**Calculated mean nearest-neighbour distance, transverse speed of sound and Young's modulus of crystals that contain tantalum**

Using UPET, the mean nearest-neighbour distance, transverse speed of sound and Young's modulus of 17 crystals that contain tantalum were calculated with PET-OMat-S. The results are tabulated below. The mean atomic mass is not a calculated result. It follows directly from the chemical formula.

```
crystal             structure  mean nearest-neighbour distance (Å)  transverse speed of sound (km/s)  mean atomic mass (u)  Young's modulus (GPa)
TaNb2Ge6                 C222                                2.683                              3.21                  89.2                  229.2
TiTaN2                   Imm2                                2.192                              4.43                  64.2                  494.1
Ta3W2C5                  R-3m                                2.205                              3.35                  97.1                  425.1
Ta2GeTe                  Imm2                                2.688                              2.36                 140.5                  170.6
BaTaO3       cubic perovskite                                2.234                              3.10                  73.3                  215.3
TaNb3                   Fm-3m                                2.875                              1.02                 114.9                   31.8
TiTaCo6                 P-6m2                                2.494                              2.95                  72.8                  234.7
HfTaGa4                  Pmmm                                2.648                              2.30                 106.4                  138.2
Ta2Nb3C5                P-6m2                                2.274                              3.15                  70.1                  263.5
TaGaCd2P4                Pmm2                                2.423                              1.86                  74.9                   49.0
TaNb3Bi2As2              Pmm2                                2.723                              2.47                 128.4                  162.9
Ta2PtW                 P4/mmm                                2.809                              2.07                 185.2                  210.6
TaNb5CN2                   Cm                                2.176                              3.31                  76.2                  262.2
TiTaSi4                  F222                                2.549                              4.22                  56.9                  280.8
TaV2N3                  P-6m2                                2.112                              4.96                  54.1                  571.4
Zr3Ta2CN4                Amm2                                2.267                              3.68                  70.4                  336.3
Ta2Cu3                 I4/mmm                                2.649                              1.71                 110.5                  104.3
```

Crystals with a higher transverse speed of sound mostly have a higher Young's modulus as well. One exception is given by TaNb3Bi2As2 and Ta2PtW, with values of transverse speed of sound of 2.47 km/s and 2.07 km/s and values of Young's modulus of 162.9 GPa and 210.6 GPa. Here the crystal with the higher transverse speed of sound, TaNb3Bi2As2, has the lower Young's modulus. Against the tendency as well, a Young's modulus of 280.8 GPa is computed for TiTaSi4, which is lower than the 425.1 GPa of Ta3W2C5, although the transverse speed of sound of TiTaSi4 (4.22 km/s) is higher than that of Ta3W2C5 (3.35 km/s).